Calculated density and volume per atom for crystals that contain silicon

This table covers 19 crystals that contain silicon. It shows density and volume per atom. These were computed with GFN1-xTB, using tblite. The mean atomic mass does not depend on the method. It follows from the formula.

<table>
<tr><th>crystal</th><th>density (g/cm³)</th><th>volume per atom (Å³)</th><th>mean atomic mass (u)</th></tr>
<tr><td>HfSi2N4 (R3m)</td><td>6.82</td><td>10.114</td><td>41.53</td></tr>
<tr><td>Si3PbC4 (P-43m)</td><td>5.67</td><td>12.422</td><td>42.44</td></tr>
<tr><td>SiSn3 (P6_3mc)</td><td>5.21</td><td>30.640</td><td>96.05</td></tr>
<tr><td>Si3Ge2PbC2 (Cm)</td><td>5.15</td><td>18.578</td><td>57.59</td></tr>
<tr><td>Si5Sn7 (P3m1)</td><td>4.77</td><td>28.170</td><td>80.95</td></tr>
<tr><td>CoSi2 (fluorite)</td><td>4.66</td><td>13.678</td><td>38.37</td></tr>
<tr><td>SiSn (Cm)</td><td>4.55</td><td>26.764</td><td>73.40</td></tr>
<tr><td>GeSiC2 (P6_3mc)</td><td>4.39</td><td>11.790</td><td>31.18</td></tr>
<tr><td>SiGe3 (Imm2)</td><td>4.30</td><td>23.737</td><td>61.49</td></tr>
<tr><td>Si4Ge3Sn (Cm)</td><td>3.91</td><td>23.808</td><td>56.12</td></tr>
<tr><td>Si2Sn (P-3m1)</td><td>3.89</td><td>24.878</td><td>58.29</td></tr>
<tr><td>Si5Ge5C2 (P3m1)</td><td>3.77</td><td>19.345</td><td>43.97</td></tr>
<tr><td>Si6SnC5 (Pmm2)</td><td>3.73</td><td>12.877</td><td>28.94</td></tr>
<tr><td>SiGe (P-6m2)</td><td>3.61</td><td>23.181</td><td>50.36</td></tr>
<tr><td>Ti3SiS8 (C2/m)</td><td>3.52</td><td>16.826</td><td>35.68</td></tr>
<tr><td>VSi3C4 (P3m1)</td><td>3.42</td><td>11.106</td><td>22.91</td></tr>
<tr><td>SiC3 (P3m1)</td><td>3.22</td><td>8.255</td><td>16.03</td></tr>
<tr><td>Si4Ge (R-3m)</td><td>2.75</td><td>22.348</td><td>36.99</td></tr>
<tr><td>SiC7 (P-6m2)</td><td>2.28</td><td>10.222</td><td>14.02</td></tr>
</table>

SiSn3 has the largest volume per atom, at 30.640 Å³. SiC3 has the smallest, at 8.255 Å³. Volume per atom and mean atomic mass tend to go together. Where the volume per atom is larger, the mean atomic mass is usually higher too. The tendency does not hold for Si6SnC5 and HfSi2N4. The volume per atom is 12.877 Å³ for Si6SnC5 and 10.114 Å³ for HfSi2N4. The mean atomic mass is 28.94 u for Si6SnC5 and 41.53 u for HfSi2N4, so lower for Si6SnC5. The same happens with Ti3SiS8 and Si3PbC4. Here Ti3SiS8 has a larger volume per atom of 16.826 Å³, while Si3PbC4 has 12.422 Å³. Still, the mean atomic mass of Ti3SiS8 is lower: 35.68 u, compared with 42.44 u for Si3PbC4. For the 8 crystals that contain carbon, the mean volume per atom comes to 13.074 Å³. For all other crystals, it comes to 22.195 Å³.